# Data on crystals that contain chlorine: effective electron mass, mean nearest-neighbour distance, minimum direct gap and density

Listed here are 11 crystals that contain chlorine with their effective electron mass, mean nearest-neighbour distance, minimum direct gap and density. All values were calculated with LDA in GPAW 26.7.0.

```
crystal,electron mass (mₑ),mean nearest-neighbour distance (Å),minimum direct gap (eV),density (g/cm³)
BaCl2 (Pnma),0.64,3.050,4.633,4.3
Li4NCl (R-3m),0.41,2.048,2.031,1.8
AlCdS2Cl (P2/m),0.24,2.412,1.609,3.7
RbNaPb2Cl6 (P4/mmm),0.60,2.970,1.455,3.7
CsPbCl3 (cubic perovskite),0.22,2.982,1.439,4.4
Ca2AsCl (R-3m),0.41,2.862,1.321,3.2
Sr2PCl (R-3m),0.41,2.980,1.242,3.6
RbCuPb2Cl6 (P4/mmm),0.43,2.872,1.006,4.2
CuBiPCl (P3m1),0.27,2.550,0.997,6.9
ScCdS2Cl (P2/m),0.27,2.514,0.947,4.1
K5SCl3 (P-62m),0.49,2.915,0.747,1.6
```

- For minimum direct gap, the extremes are BaCl2 with 4.633 eV and K5SCl3 with 0.747 eV.
- The minimum direct gap and the effective electron mass show no clear relation in this table.
- Although the minimum direct gap of RbNaPb2Cl6 (1.455 eV) is close to that of CsPbCl3 (1.439 eV), their effective electron mass differs clearly, at 0.60 mₑ and 0.22 mₑ.